**A look at volume per atom, formation energy, bulk modulus and shear modulus across crystals that contain arsenic**

Below you'll find the volume per atom, formation energy, bulk modulus and shear modulus of 10 crystals that contain arsenic. Everything was calculated in VASP at the PBEsol level.

```
crystal       structure  volume per atom (Å³)  formation energy (eV/atom)  bulk modulus (GPa)  shear modulus (GPa)
Tl2Pt10AsP         Pmmm                16.160                      -0.203              218.79                59.09
ZrTiCo2As2        P-4m2                15.118                      -0.906              173.04                92.75
Al2AsP               Cm                21.648                      -0.500               79.35                42.52
Ga2AsP              R3m                21.339                      -0.351               76.92                48.09
Al4SbAs2P          Pmm2                23.734                      -0.352               69.90                37.21
In4AsP3              Pm                26.054                      -0.190               63.64                30.35
AlGaIn2SbAs3       Pmm2                26.809                      -0.209               58.19                30.03
In5As4P           I-4m2                27.683                      -0.187               57.65                27.38
NaFeAs           P4/nmm                17.065                      -0.304               51.85                34.75
Ca6As2PI3          C2/m                29.475                      -1.502               34.78                21.70
```

- Ca6As2PI3 has the largest volume per atom here, 29.475 Å³. At the other end is ZrTiCo2As2, with 15.118 Å³.
- Crystals with a higher shear modulus mostly have a smaller volume per atom.
- It doesn't hold for Al2AsP compared with NaFeAs. Its shear modulus is higher (42.52 GPa against 34.75 GPa), yet its volume per atom, at 21.648 Å³, is larger than that of NaFeAs, at 17.065 Å³.
- If you split off the 3 crystals that contain indium, their average volume per atom is 26.849 Å³, compared with 20.648 Å³ for the others.